This data set lists the net spin moment per atom and density of states near the Fermi level of 16 crystals that contain hafnium. All values were calculated with LDA in FLEUR. The calculations use structures previously relaxed with a different method, PBEsol.

```json
[
  {"crystal": "HfTiSi", "structure": "half-Heusler", "net moment per atom (μB)": 0.47, "DOS within 0.2 eV of the Fermi level (states/eV per atom)": 1.901},
  {"crystal": "HfMnCo", "structure": "Imma", "net moment per atom (μB)": 0.18, "DOS within 0.2 eV of the Fermi level (states/eV per atom)": 1.339},
  {"crystal": "HfCrC", "structure": "P3m1", "net moment per atom (μB)": 0.00, "DOS within 0.2 eV of the Fermi level (states/eV per atom)": 1.098},
  {"crystal": "HfFeCoNi", "structure": "Pmm2", "net moment per atom (μB)": 0.86, "DOS within 0.2 eV of the Fermi level (states/eV per atom)": 1.006},
  {"crystal": "Hf5Co4Ni", "structure": "P4/mmm", "net moment per atom (μB)": 0.00, "DOS within 0.2 eV of the Fermi level (states/eV per atom)": 0.975},
  {"crystal": "HfCo3C", "structure": "Pm-3m", "net moment per atom (μB)": 0.12, "DOS within 0.2 eV of the Fermi level (states/eV per atom)": 0.967},
  {"crystal": "Hf2Ru3N5", "structure": "I4/mmm", "net moment per atom (μB)": 0.07, "DOS within 0.2 eV of the Fermi level (states/eV per atom)": 0.833},
  {"crystal": "HfCoNiSi2", "structure": "I-4m2", "net moment per atom (μB)": 0.00, "DOS within 0.2 eV of the Fermi level (states/eV per atom)": 0.754},
  {"crystal": "HfCrCN", "structure": "R3m", "net moment per atom (μB)": 0.46, "DOS within 0.2 eV of the Fermi level (states/eV per atom)": 0.750},
  {"crystal": "Hf3Co3SiGe2", "structure": "P-62m", "net moment per atom (μB)": 0.00, "DOS within 0.2 eV of the Fermi level (states/eV per atom)": 0.720},
  {"crystal": "HfCrCN", "structure": "P4/mmm", "net moment per atom (μB)": 0.46, "DOS within 0.2 eV of the Fermi level (states/eV per atom)": 0.667},
  {"crystal": "Hf2Nb2VN5", "structure": "I4/mmm", "net moment per atom (μB)": 0.00, "DOS within 0.2 eV of the Fermi level (states/eV per atom)": 0.503},
  {"crystal": "HfVO4", "structure": "R-3m", "net moment per atom (μB)": 0.17, "DOS within 0.2 eV of the Fermi level (states/eV per atom)": 0.501},
  {"crystal": "Hf2Nb2CrN5", "structure": "I4/mmm", "net moment per atom (μB)": 0.20, "DOS within 0.2 eV of the Fermi level (states/eV per atom)": 0.455},
  {"crystal": "Hf2TiCrN4", "structure": "Pmm2", "net moment per atom (μB)": 0.22, "DOS within 0.2 eV of the Fermi level (states/eV per atom)": 0.397},
  {"crystal": "Hf3CrN4", "structure": "Pm-3m", "net moment per atom (μB)": 0.35, "DOS within 0.2 eV of the Fermi level (states/eV per atom)": 0.361}
]
```

There is no discernible trend connecting density of states near the Fermi level with net spin moment per atom in this set. For HfCoNiSi2 and HfCrCN (R3m), the density of states near the Fermi level is much the same, 0.754 states/eV per atom as against 0.750 states/eV per atom. The net spin moment per atom is not: 0.00 μB for HfCoNiSi2 and 0.46 μB for HfCrCN (R3m).